Here we look at 13 crystals that contain hafnium. Their volume per atom and density, given in the table, come from calculations with r2SCAN carried out in GPAW. Unlike the other columns, the mean atomic mass needs no calculation of this kind, since it follows from the formula.

```
crystal	structure	mean atomic mass (u)	volume per atom (Å³)	density (g/cm³)
HfRh	CsCl type	141	17.34	13.475
Hf2CoPd	Heusler	131	17.18	12.623
Hf2TaWN2	P4mm	125	14.40	14.405
HfTiWC	P-6m2	106	15.14	11.575
Hf4Mo2CN5	P-3m1	82	11.21	12.190
HfO2	fluorite	70	10.79	10.800
HfSnO4	I4_1/amd	60	12.94	7.723
HfGeO3	cubic perovskite	60	13.60	7.306
HfTiS4	I-4m2	59	21.96	4.469
HfZnO3	R3c	58	11.57	8.378
Hf2Ti3N5	C2/m	57	10.49	9.031
Zr2HfTiO8	I-4	45	10.98	6.765
HfTi2NbO8	Pmmm	41	11.33	6.049
```

If we order the crystals by density, the mean atomic mass mostly increases along the list, so a higher density tends to come with a higher mean atomic mass. Hf2Ti3N5 and HfGeO3 go against this tendency. Hf2Ti3N5 has the higher density (9.031 g/cm³ against 7.306 g/cm³), yet its mean atomic mass is lower: 57 u against 60 u. One might expect HfGeO3, with its heavier atoms, to be the denser crystal. Its atoms, however, occupy more space, with a volume per atom of 13.60 Å³ compared with 10.49 Å³ for Hf2Ti3N5. Density is the mean atomic mass divided by the volume per atom, and here the larger volume wins, so HfGeO3 is the less dense. A second exception appears when Zr2HfTiO8 is compared with HfTiS4. Zr2HfTiO8 has the higher density (6.765 g/cm³ against 4.469 g/cm³), yet its mean atomic mass of 45 u is lower than the 59 u found for HfTiS4. Comparing the volumes per atom settles the question. For HfTiS4 it is 21.96 Å³, for Zr2HfTiO8 it is 10.98 Å³. Density is the mean atomic mass divided by this volume, so although the atoms of HfTiS4 are heavier, the greater room they occupy makes HfTiS4 the less dense of the two. Averaging the density over the 5 crystals that contain titanium gives 7.578 g/cm³, compared with 10.863 g/cm³ for the rest. Of all the crystals in the table, Hf2TaWN2 has the highest density, 14.405 g/cm³, and HfTiS4 the lowest, 4.469 g/cm³.